### Hydrogen interstitials in crystals that contain oxygen compared by maximum shift of a host atom and maximum gap near the Fermi level

Here we give calculated maximum shift of a host atom and maximum gap near the Fermi level for 9 hydrogen interstitials in crystals that contain oxygen. All values come from LDA runs in VASP 6.6.1.

```
crystal   crystal structure                                                                     defect  max. shift of a host atom (Å)  max. gap near the Fermi level (eV)
WO3                  P4/nmm  H interstitial, −0.8% biaxial strain in the (001) plane, cell of 33 atoms                           0.00                                0.32
TaSbO5                   Pm                                           H interstitial, cell of 29 atoms                           0.13                                0.81
AlInO3                  R32                                           H interstitial, cell of 41 atoms                           0.23                                2.51
LaYTa2O8                 C2                                           H interstitial, cell of 25 atoms                           0.26                                3.61
SnO2               P4_2/mnm    H interstitial, +3% biaxial strain in the (001) plane, cell of 25 atoms                           0.36                                0.92
CsAlO2                Fd-3m                                           H interstitial, cell of 33 atoms                           0.40                                2.40
GeO2                 P3_221                                           H interstitial, cell of 28 atoms                           0.43                                3.03
LaTaO4               Cmc2_1                                           H interstitial, cell of 25 atoms                           0.74                                3.38
MgO                P4_2/mnm                                           H interstitial, cell of 33 atoms                           1.03                                3.31
```

Looking across the table, maximum shift of a host atom and maximum gap near the Fermi level mostly move together, a larger maximum shift of a host atom usually meaning a larger maximum gap near the Fermi level. Compare the H interstitial in GeO2 and the H interstitial in LaYTa2O8: the H interstitial in GeO2 has the larger maximum shift of a host atom, 0.43 Å against 0.26 Å, yet its maximum gap near the Fermi level of 3.03 eV is smaller than the 3.61 eV found for the H interstitial in LaYTa2O8. The H interstitial in SnO2 is another exception: its maximum shift of a host atom of 0.36 Å is larger than the 0.23 Å of the H interstitial in AlInO3, yet its maximum gap near the Fermi level of 0.92 eV is smaller than the 2.51 eV of the H interstitial in AlInO3. Of all entries, the H interstitial in MgO has the largest maximum shift of a host atom, at 1.03 Å, and the H interstitial in WO3 the smallest, at 0.00 Å.